## Computed minimum direct gaps of some crystals that contain potassium

Here we compare 7 crystals that contain potassium by their minimum direct gaps. The values are not measured but calculated, with LDA in GPAW. The crystal structures had been relaxed beforehand with another method, r2SCAN. The mean atomic mass follows from the formula of each crystal and is not among the calculated results.

```
crystal,structure,minimum direct gap (eV),mean atomic mass (u)
KYMgH6,P3m1,2.113,17.6
K6ZnCdH10,I-42m,3.340,23.5
KAsCO,R3m,2.849,35.5
KMg2InS4,I-42m,2.079,41.3
KLaZr2O6,P4/mmm,3.179,45.6
K5CuSe3,P-62m,0.518,55.1
KYBr2Cl2,R3m,3.952,59.8
```

The largest minimum direct gap in the table belongs to KYBr2Cl2, at 3.952 eV, and the smallest to K5CuSe3, at 0.518 eV. There is no obvious connection here between minimum direct gap and mean atomic mass. Compare KYMgH6 and KMg2InS4. Their minimum direct gap is almost equal, at 2.113 eV and 2.079 eV, whereas the mean atomic mass is 17.6 u for the one and 41.3 u for the other. Whether all of these crystals can be made is not something calculations of this sort can settle. Some of them exist only on paper.